# Mean nearest-neighbour distance and density of states near the Fermi level for a set of crystals of space group I4/mmm

In the unnamed code, we ran rVV10 calculations on 10 crystals of space group I4/mmm. The table holds the resulting mean nearest-neighbour distance and density of states near the Fermi level. Keep in mind that the mean atomic mass is given by the formula. It is not an output of the calculations.

| crystal | mean nearest-neighbour distance (Å) | mean atomic mass (u) | DOS within 0.2 eV of the Fermi level (states/eV per atom) |
|---|---|---|---|
| Tl4BiSb3 | 3.359 | 174 | 0.55 |
| Sr2CuI2Cl4 | 2.611 | 70 | 0.48 |
| Ti2CS2 | 2.253 | 34 | 0.36 |
| Ti2Se2C | 2.313 | 53 | 0.57 |
| Ta5Te2 | 2.909 | 166 | 0.68 |
| BaMg2Ge2 | 2.922 | 66 | 0.37 |
| Hf3Te2 | 2.989 | 158 | 0.53 |
| CoPd5I2 | 2.751 | 106 | 1.09 |
| Ti2Te2C | 2.401 | 73 | 0.93 |
| Ti2CO2 | 2.065 | 28 | 0.14 |

The mean nearest-neighbour distance ranges from 2.065 Å for Ti2CO2 to 3.359 Å for Tl4BiSb3. As a tendency, a crystal with a higher mean atomic mass also has a larger mean nearest-neighbour distance. CoPd5I2 and BaMg2Ge2 go against this tendency. The mean atomic mass is 106 u for CoPd5I2 and 66 u for BaMg2Ge2, so it is higher for CoPd5I2, but the mean nearest-neighbour distance of CoPd5I2 is smaller: 2.751 Å compared with 2.922 Å.